Here we look at 16 crystals that contain silicon. For each one, the formation energy, mean nearest-neighbour distance, minimum direct gap and density were calculated with r2SCAN+rVV10, using the unnamed code.

| crystal | structure | formation energy (eV/atom) | mean nearest-neighbour distance (Å) | minimum direct gap (eV) | density (g/cm³) |
|---|---|---|---|---|---|
| Sr3SiO | Pnma | -1.531 | 2.671 | 0.5 | 4.02 |
| Si2Sn | P3m1 | 0.156 | 2.467 | 0.4 | 3.94 |
| Si7Sn3 | R3m | 0.153 | 2.444 | 0.4 | 3.81 |
| SiGe | wurtzite | 0.027 | 2.391 | 0.8 | 3.95 |
| Si2Ge | P3m1 | 0.011 | 2.371 | 1.5 | 3.43 |
| FeSi | P2_13 | -0.304 | 2.251 | 0.3 | 6.57 |
| TiSiS4 | P-4m2 | -1.016 | 2.215 | 1.6 | 2.55 |
| Cs2SiF6 | Fm-3m | -3.476 | 2.019 | 8.1 | 4.01 |
| Cd4SiGeSn2O12 | R-3 | -1.803 | 1.941 | 1.9 | 7.49 |
| SiSnPb2O8 | Cmm2 | -1.644 | 1.925 | 0.2 | 8.17 |
| Hf2SiSnO8 | Cmm2 | -3.024 | 1.911 | 3.6 | 7.89 |
| HfSi6C7 | R3m | -0.265 | 1.905 | 1.6 | 4.63 |
| Y2ZrSiO7 | Cm | -3.622 | 1.853 | 5.2 | 4.27 |
| ZrSiO4 | I4_1/a | -3.428 | 1.731 | 4.8 | 5.18 |
| Si3N4 | P6_3/m | -1.343 | 1.730 | 5.2 | 3.21 |
| Si2N2O | Cmc2_1 | -1.873 | 1.662 | 5.6 | 2.83 |

The largest minimum direct gap in this table is that of Cs2SiF6, 8.1 eV, while the smallest is that of SiSnPb2O8, 0.2 eV. There is a tendency here: the larger the minimum direct gap, the lower the formation energy. It does not hold for every pair. Compared with SiSnPb2O8, Si2Ge has the larger minimum direct gap (1.5 eV against 0.2 eV), yet its formation energy of 0.011 eV/atom is higher than the -1.644 eV/atom of SiSnPb2O8. Comparing HfSi6C7 with Sr3SiO gives another counter-example. Of the two, HfSi6C7 has the larger minimum direct gap, 1.6 eV rather than 0.5 eV, and yet the formation energy of HfSi6C7, -0.265 eV/atom, is higher than the -1.531 eV/atom found for Sr3SiO.